# Values of Fermi velocity and density of states near the Fermi level for crystals of space group P4/mmm

Below are 18 crystals of space group P4/mmm with their Fermi velocity and density of states near the Fermi level. The values come from calculations with revPBE, run in GPAW. The structures were not relaxed with the method used here. They were relaxed with PBEsol first. The mean atomic mass needs no calculation. The formula alone fixes it.

| crystal | mean Fermi velocity (×10⁵ m/s) | DOS within 0.2 eV of the Fermi level (states/eV per atom) | mean atomic mass (u) |
|---|---|---|---|
| HfTiCN | 6.62 | 0.3 | 63.09 |
| HfMoCN | 5.25 | 0.6 | 75.11 |
| Li2InSb | 10.34 | 0.3 | 62.62 |
| HgPd | 9.95 | 0.3 | 153.50 |
| Zr2NiPt | 3.99 | 1.1 | 109.06 |
| TiTaRu2 | 3.48 | 0.8 | 107.74 |
| TiNbRu2 | 3.52 | 0.8 | 85.73 |
| TiAlRu2 | 3.87 | 0.6 | 69.25 |
| HfVCN | 4.35 | 0.6 | 63.86 |
| Zr2AgPt | 3.76 | 1.0 | 121.35 |
| ZrTiN2 | 7.45 | 0.4 | 41.78 |
| HfWCN | 6.42 | 0.5 | 97.09 |
| Zr2CuPt | 3.73 | 0.9 | 110.27 |
| HfTi | 3.73 | 1.6 | 113.18 |
| NiPtRu2 | 3.06 | 1.7 | 113.98 |
| ZrHfCN | 8.58 | 0.2 | 73.93 |
| AlPt | 9.25 | 0.3 | 111.03 |
| ZnPd | 10.50 | 0.2 | 85.90 |

The table can be split by whether the crystals contain platinum. The 5 that do have a mean density of states near the Fermi level of 1.0 states/eV per atom. The others have a mean of 0.6 states/eV per atom. The Fermi velocity and the density of states near the Fermi level tend to run opposite. A higher Fermi velocity usually comes with a lower density of states near the Fermi level. One exception is Zr2NiPt against TiTaRu2. Zr2NiPt has the higher Fermi velocity (3.99 ×10⁵ m/s against 3.48 ×10⁵ m/s), but its density of states near the Fermi level is higher: 1.1 states/eV per atom against 0.8 states/eV per atom. Calculations of this kind do not show whether all of these crystals can be made. Some exist only on paper.